# Band gaps for a set of crystals of space group P-1

For 9 crystals of space group P-1, the table gives band gaps. The values come from PBE calculations that I run in VASP 6.6.1. These values use structures that I first relax with PBEsol. I include the mean atomic mass for comparison, but it comes straight from the formula, not from the calculations. Keep in mind that calculations like these say nothing about whether each crystal can be made. Some exist only on paper.

| crystal | band gap (eV) | mean atomic mass (u) |
|---|---|---|
| HfTa2Nb2C5 | 0.0 | 79 |
| Hf4ZnAl2Ga4Ag | 0.0 | 102 |
| Ge2Sb2Te5 | 0.0 | 114 |
| RuP4 | 1.1 | 45 |
| Na4SnO4 | 2.2 | 31 |
| LuTa4AgO12 | 2.4 | 67 |
| HfSi2GeO8 | 2.8 | 36 |
| TaNbO5 | 2.9 | 51 |
| Na4GeO4 | 3.0 | 25 |

Averaged over the crystals that contain oxygen, 5 in all, the band gap is 2.7 eV. For the rest it is 0.3 eV. On the whole, the mean atomic mass falls as the band gap rises: where the band gap is larger, the mean atomic mass tends to be lower. TaNbO5 and Na4SnO4 go against this: TaNbO5 has the larger band gap (2.9 eV against 2.2 eV), yet its mean atomic mass is higher, 51 u against 31 u. LuTa4AgO12 and RuP4 break the trend too: LuTa4AgO12 has the larger band gap (2.4 eV against 1.1 eV), yet its mean atomic mass of 67 u is higher than the 45 u of RuP4.